Each row gives the calculated formation energy and bulk modulus for one of 10 crystals that contain indium. The calculations used SevenNet-0, run in SevenNet.

\begin{tabular}{lrr}
\hline
crystal & formation energy (eV/atom) & bulk modulus (GPa) \\
\hline
Al2GaInO6 (R32) & -2.302 & 197 \\
YAlInN3 (P3m1) & -0.754 & 181 \\
ScInN2 (R-3m) & -0.836 & 169 \\
ScInCdO4 (R3m) & -2.102 & 135 \\
InAu2Pd (I-4m2) & -0.287 & 128 \\
ScInCu2O4 (C2/m) & -1.788 & 128 \\
AlInB4As2P4 (P-4m2) & -0.136 & 102 \\
AlInAu (half-Heusler) & -0.287 & 76 \\
In3TlSb4 (P3m1) & -0.063 & 36 \\
InBSbAs (Pm) & 0.172 & 22 \\
\hline
\end{tabular}

The bulk modulus and the formation energy broadly move in opposite directions across the table. The trend does not hold for YAlInN3 against ScInCdO4. Although YAlInN3 has a higher bulk modulus, 181 GPa compared with 135 GPa, its formation energy of -0.754 eV/atom is higher than the -2.102 eV/atom of ScInCdO4. Of all entries, InBSbAs has the highest formation energy, at 0.172 eV/atom. Al2GaInO6 has the lowest, at -2.302 eV/atom. Dividing the table by whether the crystals contain oxygen gives 3 crystals with a mean formation energy of -2.064 eV/atom and a remainder with a mean of -0.313 eV/atom.